# Formation energy, density and mean nearest-neighbour distance for a set of crystals that contain germanium

This table contains 10 crystals that contain germanium together with their formation energy, density and mean nearest-neighbour distance, each calculated with PW91 as implemented in VASP 6.6.1.

| crystal | structure | formation energy (eV/atom) | density (g/cm³) | mean nearest-neighbour distance (Å) |
|---|---|---|---|---|
| Ge2Sn3C | P3m1 | 0.479 | 5.6 | 2.46 |
| TaSi3Ge4 | P-4m2 | 0.368 | 5.0 | 2.45 |
| Si3Ge2C | P3m1 | 0.344 | 3.7 | 2.17 |
| CdAuGe8 | Cmmm | 0.178 | 6.8 | 2.58 |
| Si3Ge4Sn | P-4m2 | 0.067 | 4.3 | 2.47 |
| ZnGeN2 | Pna2_1 | -0.215 | 5.9 | 1.92 |
| Nb2VSi5Ge | I4mm | -0.340 | 5.7 | 2.65 |
| GePbSe2 | P4/mmm | -0.341 | 6.8 | 2.99 |
| Zn4Si2GeSnN8 | P1 | -0.417 | 5.5 | 1.87 |
| ZrSiGe2O8 | Pmmm | -2.225 | 5.2 | 1.90 |

Within this table, the density cannot be inferred from the formation energy. The two show no clear trend. The highest formation energy in the table is found for Ge2Sn3C, with 0.479 eV/atom. The lowest formation energy is that of ZrSiGe2O8, with -2.225 eV/atom.